## Results for crystals of space group Cmmm: density, bulk modulus and Young's modulus

Values of density, bulk modulus and Young's modulus were calculated for 9 crystals of space group Cmmm using PET-MAD-S 1.6 in UPET and are tabulated here.

\begin{tabular}{lrrr}
\hline
crystal & density (g/cm³) & bulk modulus (GPa) & Young's modulus (GPa) \\
\hline
Cs4Br3Cl & 4.3 & 14.3 & 24.0 \\
AgAsF4 & 4.5 & 57.8 & 24.7 \\
InSbS2O2 & 5.3 & 88.5 & 105.4 \\
NbW3 & 16.3 & 199.4 & 256.7 \\
TaNb3C4 & 9.3 & 220.3 & 306.0 \\
TaWO4 & 10.4 & 277.4 & 322.4 \\
ThVB4 & 8.4 & 183.0 & 372.2 \\
V4C3 & 5.8 & 232.0 & 372.4 \\
W4C3 & 16.5 & 354.3 & 463.5 \\
\hline
\end{tabular}

The largest and smallest values of density are found for W4C3 (16.5 g/cm³) and Cs4Br3Cl (4.3 g/cm³) respectively. As a rule, the density rises as the bulk modulus rises, although individual crystals deviate. Compare V4C3 and NbW3: the bulk modulus is 232.0 GPa for V4C3 and 199.4 GPa for NbW3, so V4C3 has the higher bulk modulus. Its density is nevertheless lower, at 5.8 g/cm³ against 16.3 g/cm³.